Below you'll find effective hole masses for 9 crystals that contain yttrium. These are calculated values. I used VASP with revTPSS. Before these runs, the structures were relaxed with a different method, PBEsol. The mean atomic mass isn't a calculated result. It follows from the formula.

```json
[
  {"crystal": "RbYCdN2 (Ima2)", "hole mass (mₑ)": 1.743, "mean atomic mass (u)": 62.96},
  {"crystal": "YGa3N4 (Amm2)", "hole mass (mₑ)": 1.333, "mean atomic mass (u)": 44.26},
  {"crystal": "YNbO4 (P-4m2)", "hole mass (mₑ)": 1.332, "mean atomic mass (u)": 40.97},
  {"crystal": "LaYBe2O5 (Cc)", "hole mass (mₑ)": 1.504, "mean atomic mass (u)": 36.20},
  {"crystal": "YAlN2 (C2/m)", "hole mass (mₑ)": 0.940, "mean atomic mass (u)": 35.98},
  {"crystal": "YSc3AlN5 (Cm)", "hole mass (mₑ)": 0.418, "mean atomic mass (u)": 32.08},
  {"crystal": "YSc2Al2N5 (C2/m)", "hole mass (mₑ)": 0.415, "mean atomic mass (u)": 30.28},
  {"crystal": "YScAl3N5 (Cm)", "hole mass (mₑ)": 0.559, "mean atomic mass (u)": 28.48},
  {"crystal": "YAl4N5 (I4/m)", "hole mass (mₑ)": 0.453, "mean atomic mass (u)": 26.69}
]
```

If you sort by mean atomic mass, the effective hole mass mostly rises along with it. A higher mean atomic mass tends to mean a larger effective hole mass. YScAl3N5 and YSc3AlN5 are a counterexample. With 32.08 u against 28.48 u, YSc3AlN5 has the higher mean atomic mass. But its effective hole mass is smaller: 0.418 mₑ, against 0.559 mₑ for YScAl3N5. The largest effective hole mass in the table belongs to RbYCdN2 (1.743 mₑ). The smallest belongs to YSc2Al2N5 (0.415 mₑ).